Volume per atom and lattice parameter b of crystals of space group P2/m that contain carbon

This table gives calculated values of volume per atom and lattice parameter b for 14 crystals of space group P2/m that contain carbon. The calculations were done with PET-MAD-S 1.6 in UPET. Only the mean atomic mass column was not calculated in this way: it is taken from the formula.

```
crystal    volume per atom (Å³)   b (Å)  mean atomic mass (u)
Ta2WMoCN                 12.904  3.0337                   111
HfTaC2                   11.706  3.2124                    96
Ta5NbV2C8                10.636  3.1144                    75
Hf3Nb3CN5                11.370  3.1694                    75
TaNbC2                   11.214  3.1636                    74
TiTa2NbC4                10.904  3.1336                    69
HfTi2MoC4                10.720  3.1165                    52
Ti2NbMoC4                10.476  3.0909                    42
InAgB4C4                 10.783  2.7612                    31
Ti6CN5                    9.673  3.0098                    31
GaAgB4C4                 10.244  2.7612                    27
Li3AuB4C4                 8.747  2.7370                    26
CaAl2C2                  14.617  3.1514                    24
AlAgB4C4                  9.600  2.7525                    23
```

The lattice parameter b and the volume per atom tend to rise together in this table, although not without exception. Compare TiTa2NbC4 with Ta2WMoCN. Although TiTa2NbC4 has the larger lattice parameter b of the two (3.1336 Å and 3.0337 Å), its volume per atom of 10.904 Å³ is smaller than the 12.904 Å³ of Ta2WMoCN. Compare Hf3Nb3CN5 with CaAl2C2. Their lattice parameter b is almost identical, at 3.1694 Å and 3.1514 Å, yet the volume per atom is 11.370 Å³ for Hf3Nb3CN5 and 14.617 Å³ for CaAl2C2. The mean lattice parameter b is 2.7530 Å for the 4 crystals that contain boron, and 3.1196 Å for those that do not. Of the crystals in the table, HfTaC2 has the largest lattice parameter b, at 3.2124 Å, and Li3AuB4C4 has the smallest, at 2.7370 Å.